Here are 11 crystals of three elements, with their formation energy and mean nearest-neighbour distance as calculated with PBE using Quantum ESPRESSO. Of all the numbers in the table, only the mean atomic mass is fixed by the formula instead of calculated.

```
crystal,mean atomic mass (u),formation energy (eV/atom),mean nearest-neighbour distance (Å)
Zn3WS6 (Fm-3m),57.2,0.246,2.551
Al2AsP (P4/mmm),40.0,-0.255,2.590
AlAsO4 (P3_221),27.7,-1.906,1.724
ScTaO4 (C2/c),48.3,-3.130,1.955
Ba4HfO6 (R-3c),74.9,-2.853,2.375
Cd2Bi2O7 (Fd-3m),68.6,-0.863,2.179
Ti2HF (P-4m2),28.9,-1.091,1.908
Nb5MoN6 (Amm2),53.7,-0.991,2.195
Nb2CN (Fd-3m),53.0,-0.844,2.207
NbCuO3 (R-3c),40.9,-1.876,1.997
AgPtRh3 (R3m),122.3,0.099,2.712
```

Where the mean nearest-neighbour distance is larger, the formation energy is mostly higher too. Ba4HfO6 and Cd2Bi2O7 go against this tendency. Ba4HfO6 has the larger mean nearest-neighbour distance (2.375 Å against 2.179 Å), yet its formation energy is lower than that of Cd2Bi2O7: -2.853 eV/atom compared with -0.863 eV/atom. Looking at mean nearest-neighbour distance alone, AgPtRh3 leads with 2.712 Å, and AlAsO4 trails with 1.724 Å.